The following work function and density of states near the Fermi level of 13 films that contain silicon come from calculations I ran in Quantum ESPRESSO with PBE. The geometries come from a prior relaxation with PBEsol.

| crystal | crystal structure | film | work function (eV) | DOS within 0.2 eV of the Fermi level (states/eV per atom) |
|---|---|---|---|---|
| Pt2Si(101) | I4/mmm | 9.8 Å | 4.9 | 0.3 |
| NiPdSi2(100) | P2_1 | 9.0 Å | 4.9 | 0.3 |
| PdSi(100) | Pnma | 16.6 Å | 4.9 | 0.4 |
| PdPtSiGe(010) | P2_1/m | 7.2 Å | 4.7 | 0.4 |
| IrSi(001) | Pnma | 6.3 Å | 4.9 | 0.5 |
| TiSi2(001) | – | 11 Å, Ti at the surface | 3.7 | 0.6 |
| Ni2SiGe(010) | P2_1/m | 3.4 Å | 4.6 | 0.6 |
| ZrTiSi2(100) | Pmn2_1 | 3.7 Å | 4.0 | 0.7 |
| TaSi2(0001) | – | 9 Å, Ta at the surface | 4.2 | 0.7 |
| TaNbSi4(0001) | – | 9 Å, Ta at the surface | 4.1 | 0.8 |
| TiMoSi2(100) | Pmn2_1 | 3.9 Å | 4.4 | 0.9 |
| VSi2(0001) | P6_222 | 8.4 Å | 4.1 | 1.0 |
| TiSiGe(001) | C2/c | 6.5 Å | 3.9 | 1.0 |

I see a general tendency for the density of states near the Fermi level to decrease as the work function increases. The tendency does not hold for TiMoSi2(100) and TiSi2(001). Although TiMoSi2(100) has the larger work function, 4.4 eV compared with 3.7 eV, its density of states near the Fermi level of 0.9 states/eV per atom is higher than the 0.6 states/eV per atom of TiSi2(001).